## Calculated surface energy, density of states near the Fermi level and work function of films that contain chlorine

The table below lists the surface energy, density of states near the Fermi level and work function of 8 films that contain chlorine, all of which were calculated with PBE in VASP 6.6.1.

```
crystal           crystal structure    film  surface energy (J/m²)  DOS within 0.2 eV of the Fermi level (states/eV per atom)  work function (eV)
Tl2WCl6(110)                  Fm-3m  10.7 Å                  0.056                                                      1.284               4.626
K2WCl6(111)                   Fm-3m   5.8 Å                  0.058                                                      1.373               4.117
Cs2TaCl6(111)                 Fm-3m  18.4 Å                  0.058                                                      1.032               3.224
Ni3P2Cl2(010)                  C2/m   6.3 Å                  0.272                                                      0.454               5.522
Y2ClF(11-20)                    R3m   3.7 Å                  0.627                                                      1.024               3.093
Ca3Cu2Cl2O4(101)             I4/mmm   3.8 Å                  0.676                                                      0.317               5.236
Ti2NCl(11-20)                 P-6m2   6.0 Å                  0.935                                                      0.927               3.210
V2Cl(001)                      C222  11.5 Å                  3.873                                                      1.699               4.535
```

The work function does not follow the density of states near the Fermi level in any obvious pattern across this set of crystals. The two ends of the range of density of states near the Fermi level are V2Cl(001), with the highest density of states near the Fermi level of 1.699 states/eV per atom, and Ca3Cu2Cl2O4(101), with the lowest density of states near the Fermi level of 0.317 states/eV per atom.